For 8 crystals of space group P-6m2 the maximum atomic spin moment and basal-plane Drude plasma energy were computed with PBEsol, using VASP 6.6.1, and the results are listed below.

```
crystal  max. spin moment of an atom (μB)  basal-plane Drude plasma energy (eV)
ZrTiN2                              0.320                                 3.466
NbVC2                               0.372                                 4.671
AlNi3                               0.262                                 4.974
AlCo3                               1.606                                 5.249
CoOs                                1.687                                 6.115
CoPd                                1.823                                 6.343
CoRu                                1.656                                 6.605
Co2CuAg                             1.646                                 6.676
```

Of all the entries, CoPd comes out with the largest maximum atomic spin moment (1.823 μB) and AlNi3 with the smallest (0.262 μB). Crystals with a higher basal-plane Drude plasma energy tend to have a larger maximum atomic spin moment as well, though this is a tendency rather than a strict rule. Co2CuAg goes against this. Its basal-plane Drude plasma energy is higher than that of CoOs (6.676 eV against 6.115 eV), yet its maximum atomic spin moment is smaller (1.646 μB against 1.687 μB). The mean maximum atomic spin moment is 1.684 μB for the 5 crystals that contain cobalt and 0.318 μB for all the others.